This table reports calculated volume per atom and density for 16 elemental crystals. All values come from SevenNet-l3i5 calculations performed in SevenNet.

| crystal | structure | volume per atom (Å³) | density (g/cm³) |
|---|---|---|---|
| Rb | hcp | 91.40 | 1.553 |
| Mg | fcc | 23.00 | 1.755 |
| Si | Ia-3 | 18.45 | 2.528 |
| Al | R-3c | 16.82 | 2.663 |
| Si | I4_1/amd | 15.32 | 3.043 |
| Sb | bcc | 27.44 | 7.368 |
| Mn | hcp | 10.76 | 8.476 |
| Co | P4_132 | 11.19 | 8.744 |
| Lu | hcp | 29.54 | 9.835 |
| Mo | fcc | 16.14 | 9.869 |
| Bi | C2/m | 34.12 | 10.171 |
| Bi | hcp | 31.49 | 11.022 |
| Ta | fcc | 18.85 | 15.942 |
| W | fcc | 16.56 | 18.438 |
| W | Pm-3n | 16.46 | 18.542 |
| Ir | bcc | 14.55 | 21.938 |

Within this set, the density offers no reliable guide to the volume per atom. The density of a crystal is obtained as the mean atomic mass divided by the volume per atom. In units of u and Å³, a factor of 1.6605 converts this to g/cm³. With a volume per atom of 91.40 Å³, Rb stands at the top of the set. Mn stands at the bottom, with 10.76 Å³.